Calculations with PBEsol, performed in FLEUR MaX-R8.1, yield the degree of spin polarisation near the Fermi level and density of states near the Fermi level of the 16 crystals that contain iron listed below. No calculation enters the mean atomic mass, which is given by the formula of each crystal.

```
crystal,structure,degree of spin polarisation (%),DOS within 0.2 eV of the Fermi level (states/eV per atom),mean atomic mass (u)
FePd2Ir,Heusler,0.1,1.45,115.23
Fe4N,Pm-3m,36.0,1.22,47.48
Fe3NiN,Pm-3m,37.1,1.22,48.05
Fe3N,P-6m2,37.8,1.22,45.39
FeCoNi2,F-43m,66.0,1.09,58.04
FeNiIr2,P-6m2,33.3,1.06,124.74
LaLuFe4,F-43m,37.2,1.05,89.54
LaFeNi4,P-6m2,55.7,1.00,71.59
FeCo3,Pmmm,53.6,1.00,58.16
FeNi,WC type,40.5,0.93,57.27
FeCo,P2_1/m,65.5,0.91,57.39
FeNi,Pmmn,48.3,0.89,57.27
Fe3NiCuPt,Pm,53.4,0.88,80.81
ScFe2,cubic Laves,17.1,0.72,52.22
FePd6Sb,P4/mmm,40.6,0.67,102.02
AlGaFe4B4,Cmmm,10.1,0.50,36.33
```

The highest degree of spin polarisation near the Fermi level in the table belongs to FeCoNi2, with 66.0 %, and the lowest to FePd2Ir, with 0.1 %. Within this table, the density of states near the Fermi level and the degree of spin polarisation near the Fermi level show no clear relation. A mean degree of spin polarisation near the Fermi level of 61.7 % is found for the 3 crystals that contain cobalt, and one of 34.4 % for the rest.